Each of the 8 point defects in crystals that contain lead in the table was calculated with PBEsol using the unnamed code, and the columns give their defect formation energy, gap between filled and empty levels and outward shift of the neighbours.

<table>
<tr><th>crystal</th><th>crystal structure</th><th>defect</th><th>defect formation energy (eV)</th><th>gap between filled and empty levels (eV)</th><th>mean outward shift of neighbours (Å)</th></tr>
<tr><td>K2Ge2Pb2O7</td><td>P-3</td><td>O vacancy (4-fold site), cell of 25 atoms</td><td>3.3</td><td>2.031</td><td>-0.1</td></tr>
<tr><td>PbTiO3</td><td>P4mm</td><td>Pb-on-Ti antisite, cell of 30 atoms</td><td>7.7</td><td>1.726</td><td>0.2</td></tr>
<tr><td>PbSb2S3O3</td><td>Cm</td><td>O vacancy (site 1 of 2), cell of 26 atoms</td><td>2.7</td><td>0.758</td><td>0.1</td></tr>
<tr><td>PbCl2</td><td>Pnma</td><td>Cl vacancy (4-fold site), cell of 23 atoms</td><td>3.1</td><td>0.525</td><td>0.0</td></tr>
<tr><td>MgPb5Se4S2</td><td>P-1</td><td>Se-on-Pb antisite (next to 2 S and 4 Se), cell of 36 atoms</td><td>2.0</td><td>0.419</td><td>0.0</td></tr>
<tr><td>PbClF</td><td>Pmmn</td><td>Cl vacancy, −2% biaxial strain in the (100) plane, cell of 23 atoms</td><td>3.5</td><td>0.229</td><td>0.0</td></tr>
<tr><td>CdPbAs2</td><td>I-42d</td><td>Cd vacancy, cell of 31 atoms</td><td>1.8</td><td>0.000</td><td>-0.5</td></tr>
<tr><td>Sn3Pb3Se5S</td><td>P3m1</td><td>Sn vacancy (site 2 of 3), cell of 35 atoms</td><td>1.2</td><td>0.000</td><td>0.1</td></tr>
</table>

The 3 crystals that contain oxygen have a mean gap between filled and empty levels of 1.505 eV, compared with 0.235 eV for the rest. Crystals with a larger gap between filled and empty levels tend to have a higher defect formation energy as well, although the trend is not without exceptions. An exception is found in the O vacancy in PbSb2S3O3 and the Cl vacancy in PbClF, where the crystal with the larger gap between filled and empty levels, the O vacancy in PbSb2S3O3 (0.758 eV against 0.229 eV), has the lower defect formation energy, 2.7 eV against 3.5 eV. The defect energies refer to atoms exchanged with the pure elements, and the defects themselves are neutral.